Zinc-doped crystals with their computed density of states near the Fermi level and substitution energy

Here you will find 14 zinc-doped crystals with their density of states near the Fermi level and substitution energy, each value calculated using PBEsol as implemented in VASP.

```
crystal     crystal structure                                                               defect  DOS within 0.4 eV of the Fermi level (states/eV per atom)  substitution energy (eV)
Ti3Au                   Pm-3n                                           Zn-doped, cell of 32 atoms                                                       1.08                       1.1
Co3W                 P6_3/mmc                                           Zn-doped, cell of 24 atoms                                                       0.83                       0.8
YPt2Ge2                  Cmme                                           Zn-doped, cell of 30 atoms                                                       0.49                       0.0
TiNiSi2                  Pmmm                                           Zn-doped, cell of 32 atoms                                                       0.47                       0.8
In                     I4/mmm                                           Zn-doped, cell of 27 atoms                                                       0.43                       0.4
MgAl3                    Cmmm                                           Zn-doped, cell of 32 atoms                                                       0.36                       0.1
Li3MgAl4                P-4m2                                           Zn-doped, cell of 32 atoms                                                       0.33                       0.3
InAg3                    Cmmm  Zn-doped, +0.5% biaxial strain in the (110) plane, cell of 32 atoms                                                       0.29                       0.2
Ag3Au              Cu3Au type                                           Zn-doped, cell of 32 atoms                                                       0.27                       0.0
TiPt6Si2                  P-6                                           Zn-doped, cell of 27 atoms                                                       0.25                       0.4
W2MoSi4Ge2                 Cm                                           Zn-doped, cell of 27 atoms                                                       0.24                       1.1
Ta2NbAl12W               Pmmm                                           Zn-doped, cell of 32 atoms                                                       0.19                      −0.1
AlIr                CsCl type                                           Zn-doped, cell of 32 atoms                                                       0.18                       0.9
Al3Ga3PN5                P3m1                                           Zn-doped, cell of 36 atoms                                                       0.04                       2.1
```

Within this table, the density of states near the Fermi level and the substitution energy look unrelated. At 1.08 states/eV per atom, Zn-doped Ti3Au tops the table in density of states near the Fermi level, while Zn-doped Al3Ga3PN5 sits at the bottom with 0.04 states/eV per atom. If you separate out the 3 crystals that contain titanium, their mean density of states near the Fermi level comes to 0.60 states/eV per atom. The remaining crystals have a mean of 0.33 states/eV per atom.